# Results for films that contain phosphorus: electron affinity, ionisation energy and band gap

We computed the electron affinity, ionisation energy and band gap of 10 films that contain phosphorus at the HSE06 level in VASP 6.6.1, and the table gathers the values.

```
crystal,crystal structure,film,electron affinity (eV),ionisation energy (eV),band gap (eV)
InHgPSe(11-20),R3m,12.6 Å,4.4,5.8,1.4
Sr2ZnAsP(110),Cmc2_1,8.2 Å,1.7,3.3,1.6
AlInP2(110),I-42d,8.0 Å,3.8,6.0,2.2
ZnP2(100),Pna2_1,18.4 Å,3.2,5.4,2.2
ZnAlPS(11-20),R3m,17.2 Å,3.6,6.3,2.7
Sr2ZnBiP(010),P2_1/m,6.7 Å,2.9,4.1,1.2
KZnP(11-20),P6_3/mmc,8.1 Å,2.1,4.2,2.1
Ga2In3P5(100),I-4m2,8.0 Å,3.7,5.6,1.9
MgZn2P2(11-20),P-3m1,7.8 Å,3.4,5.0,1.6
SrZn2P2(11-20),P-3m1,6.1 Å,2.8,4.3,1.5
```

As a rule, though not a strict one, the electron affinity increases along with the ionisation energy. One exception is given by ZnAlPS(11-20) and InHgPSe(11-20): the ionisation energy is higher for ZnAlPS(11-20) (6.3 eV) than for InHgPSe(11-20) (5.8 eV), while the electron affinity is smaller for ZnAlPS(11-20) (3.6 eV) than for InHgPSe(11-20) (4.4 eV). At the top end of the electron affinity values sits InHgPSe(11-20) with 4.4 eV. At the bottom end is Sr2ZnAsP(110) with 1.7 eV. Splitting the table, we find a mean electron affinity of 4.0 eV for the 3 crystals that contain indium and of 2.8 eV for all others.